**Crystals that contain antimony: computed band gaps**

For 9 crystals that contain antimony, the band gaps were calculated with revPBE using Quantum ESPRESSO, and the results are collected in the following table. All calculations start from structures relaxed earlier with r2SCAN. The mean atomic mass in the table is not a result of the calculations but follows from the formula.

```
crystal      structure  mean atomic mass (u)  band gap (eV)
LaSb2As3         P-6m2                   101           0.00
La2InAgSb4       P-4m2                   123           0.00
Al3Sb2N           P3m1                    56           0.00
Al3GaSb2As2       Amm2                    68           0.53
Al3GaSb4          Amm2                    80           0.59
Na3SbSe4         I-43m                    63           1.14
Ba2BiSbO6        Fm-3m                    70           1.88
Na3SbS4          I-43m                    40           2.09
Na3SbO4          I-43m                    32           2.46
```

A tendency can be seen for the mean atomic mass to be lower in crystals whose band gap is larger. An exception to the tendency is found in Al3GaSb4 and Al3Sb2N, where the band gap is larger for Al3GaSb4 (0.59 eV versus 0.00 eV) while the mean atomic mass of Al3GaSb4 is higher (80 u versus 56 u).